This table collects calculated elastic constant C33 and minimum direct gap for 8 crystals that contain barium, obtained with PBEsol in GPAW.

```
crystal	structure	C33 (GPa)	minimum direct gap (eV)
Ba4Bi2O	I4/mmm	59	0.5
BaMg2Bi2	P-3m1	61	0.6
BaMg2Sb2	P-3m1	69	1.5
BaCdC2O6	R-3m	86	2.8
BaSnP2O8	P-3m1	90	3.7
BaMg2As2	P-3m1	92	1.4
Ba3SeO2	P-3m1	95	1.6
Ba2CaF6	P-3m1	107	6.5
```

The elastic constant C33 ranges from 59 GPa for Ba4Bi2O to 107 GPa for Ba2CaF6. In general, the elastic constant C33 is higher where the minimum direct gap is larger. An exception appears when BaCdC2O6 is compared with BaMg2As2. With a minimum direct gap of 2.8 eV against 1.4 eV, BaCdC2O6 has the larger minimum direct gap, while its elastic constant C33 (86 GPa) is lower than that of BaMg2As2 (92 GPa). A similar exception appears for BaSnP2O8 relative to Ba3SeO2. Its minimum direct gap is larger (3.7 eV against 1.6 eV), while its elastic constant C33 is lower (90 GPa against 95 GPa). The series BaMg2As2 92 GPa, BaMg2Sb2 69 GPa, BaMg2Bi2 61 GPa shows an elastic constant C33 that falls with every step down the group.